**Fermi velocity, density of states near the Fermi level and mean nearest-neighbour distance of crystals that contain sulfur**

This section reports calculated values of the Fermi velocity, density of states near the Fermi level and mean nearest-neighbour distance for 7 crystals that contain sulfur. All calculations were carried out in Quantum ESPRESSO at the rev-vdW-DF2 level.

```
crystal  structure  mean Fermi velocity (×10⁵ m/s)  DOS within 0.2 eV of the Fermi level (states/eV per atom)  mean nearest-neighbour distance (Å)
CoSO          P3m1                           1.923                                                      0.994                               2.0323
FeS      NiAs type                           2.711                                                      0.992                               2.2967
IrSO          P3m1                           2.120                                                      0.954                               2.1913
CuPbTeS        R3m                           6.042                                                      0.612                               2.4299
WS2           R-3m                           4.528                                                      0.348                               2.4318
TiSeS         P3m1                           3.484                                                      0.223                               2.4613
TiS2     CdI2 type                           2.884                                                      0.167                               2.4210
```

Among the entries, CoSO has the highest density of states near the Fermi level, at 0.994 states/eV per atom, and TiS2 has the lowest density of states near the Fermi level, at 0.167 states/eV per atom. The density of states near the Fermi level and the mean nearest-neighbour distance show a broad tendency to run in opposite directions. Crystals with a higher density of states near the Fermi level mostly have a smaller mean nearest-neighbour distance. The trend does not hold for all pairs. The density of states near the Fermi level of WS2 is higher than that of TiS2 (0.348 states/eV per atom against 0.167 states/eV per atom), but its mean nearest-neighbour distance is larger (2.4318 Å against 2.4210 Å).